# Substitution energy and maximum atomic spin moment of manganese-doped crystals

This table holds 14 manganese-doped crystals. Each row gives the substitution energy and maximum atomic spin moment, calculated with PBE in GPAW 26.7.0.

```
crystal   crystal structure                             defect  substitution energy (eV)  max. spin moment of an atom (μB)
NaCoO2             P6_3/mmc         Mn-doped, cell of 32 atoms                      -1.1                              2.29
SiGe            zinc blende         Mn-doped, cell of 32 atoms                       1.9                              3.19
CoNiSi4              P4/mmm         Mn-doped, cell of 24 atoms                       1.0                              0.25
ZnCd2S3                P3m1         Mn-doped, cell of 24 atoms                       0.5                              4.17
Ga2NiS4                   –  Mn-doped, sheet, cell of 28 atoms                       0.5                              4.03
Si                 I4_1/amd         Mn-doped, cell of 32 atoms                       0.3                              2.59
Bi3SbTe6                  –  Mn-doped, sheet, cell of 20 atoms                       0.7                              3.66
CuS2                   Pa-3         Mn-doped, cell of 24 atoms                      -1.1                              2.20
FeS2                   Pa-3         Mn-doped, cell of 24 atoms                       0.3                              1.10
WMoSi4               P4/mmm         Mn-doped, cell of 24 atoms                       0.4                              0.71
CoSi2              fluorite         Mn-doped, cell of 24 atoms                       1.3                              1.29
YGa5Co               P4/mmm         Mn-doped, cell of 28 atoms                       0.7                              1.48
FeCo2Ge             Heusler         Mn-doped, cell of 32 atoms                       0.0                              2.85
HfC               rock salt         Mn-doped, cell of 32 atoms                       3.7                              2.57
```

The maximum atomic spin moment neither rises nor falls in any clear way with the substitution energy here. We treat the defects as neutral. The energies refer to atoms exchanged with the pure elements.